Lead-doped crystals compared by density of states near the Fermi level and substitution energy

For 10 lead-doped crystals the table gives density of states near the Fermi level and substitution energy. The numbers were calculated with r2SCAN, run in GPAW.

| crystal | crystal structure | defect | DOS within 0.4 eV of the Fermi level (states/eV per atom) | substitution energy (eV) |
|---|---|---|---|---|
| InSnO4 | I-4m2 | Pb-doped, cell of 30 atoms | 1.041 | 2.71 |
| Zr2HfN3 | P-3m1 | Pb-doped, cell of 24 atoms | 0.279 | 6.85 |
| TaBiSN2 | P-6m2 | Pb-doped, cell of 30 atoms | 0.169 | -0.07 |
| ZrGaCo2 | Heusler | Pb-doped, cell of 32 atoms | 0.469 | 1.38 |
| Zr2Ag | I4/mmm | Pb-doped, cell of 27 atoms | 0.699 | -0.21 |
| Al5Co2 | P6_3/mmc | Pb-doped, cell of 28 atoms | 0.289 | 3.62 |
| Na3InO2 | Pmmm | Pb-doped, cell of 24 atoms | 0.219 | -0.12 |
| PdSbS | P2_13 | Pb-doped, cell of 24 atoms | 0.382 | 0.02 |
| AlInSbP | P3m1 | Pb-doped, cell of 36 atoms | 0.128 | 1.39 |
| CaPd2Ge2 | I4/mmm | Pb-doped, cell of 25 atoms | 0.433 | 0.74 |

The highest density of states near the Fermi level belongs to Pb-doped InSnO4, at 1.041 states/eV per atom, and the lowest density of states near the Fermi level to Pb-doped AlInSbP, at 0.128 states/eV per atom. There is no clear pattern between substitution energy and density of states near the Fermi level across these crystals. These are neutral defects. The energies assume that atoms are exchanged with the pure elements.